For 8 crystals of four elements, the mean nearest-neighbour distance, density and minimum direct gap were computed at the PBEsol level in Quantum ESPRESSO and are listed here.

```
crystal	structure	mean nearest-neighbour distance (Å)	density (g/cm³)	minimum direct gap (eV)
Al3SbAsP	Cm	2.4345	3.6	0.8
AlInBN3	P2_1	1.7313	5.4	2.5
Sc2GaInN4	Pmm2	2.1894	6.2	1.7
Al2CuAsTe2	I-4m2	2.5109	4.9	0.8
CuSbSeO	R3m	2.2556	6.4	1.0
Li2AuAsS4	P-42m	2.2940	4.2	0.5
ScAlGaN3	Imm2	2.0695	5.2	2.0
WMoTeO9	P2/m	1.8959	5.1	1.1
```

There was a general trend in the table for the mean nearest-neighbour distance to be smaller when the minimum direct gap was larger. Comparing Al2CuAsTe2 with Li2AuAsS4 gave an exception. Al2CuAsTe2 had a larger minimum direct gap, 0.8 eV against 0.5 eV, and still a mean nearest-neighbour distance that was larger, 2.5109 Å against 2.2940 Å. The largest mean nearest-neighbour distance in the table was found for Al2CuAsTe2, at 2.5109 Å. The smallest mean nearest-neighbour distance was that of AlInBN3, at 1.7313 Å.